## Crystals of space group Amm2: longitudinal speed of sound, transverse speed of sound and Poisson's ratio

Below are 8 crystals of space group Amm2. For each, the table gives longitudinal speed of sound, transverse speed of sound and Poisson's ratio, calculated with GFN1-xTB in tblite.

| crystal | longitudinal speed of sound (km/s) | transverse speed of sound (km/s) | Poisson's ratio |
|---|---|---|---|
| In8As5P3 | 3.943 | 1.8 | 0.363 |
| In3TlAs3P | 3.603 | 1.8 | 0.342 |
| Si5GeSn2 | 5.591 | 2.8 | 0.328 |
| ZrSi3C4 | 8.452 | 4.3 | 0.323 |
| Si5Ge2Sn | 5.869 | 3.1 | 0.314 |
| HfSi3C4 | 7.193 | 3.8 | 0.304 |
| TiSi3C4 | 9.700 | 5.4 | 0.277 |
| Al2Ga2AsP3 | 5.572 | 3.2 | 0.263 |

As a rule, a higher Poisson's ratio goes with a lower transverse speed of sound. Some crystals may not follow it. One exception is ZrSi3C4 compared with Al2Ga2AsP3. The Poisson's ratio of ZrSi3C4 is higher (0.323 against 0.263). Its transverse speed of sound, 4.3 km/s, is still higher than the 3.2 km/s of Al2Ga2AsP3. The highest Poisson's ratio belongs to In8As5P3 (0.363). The lowest Poisson's ratio belongs to Al2Ga2AsP3 (0.263).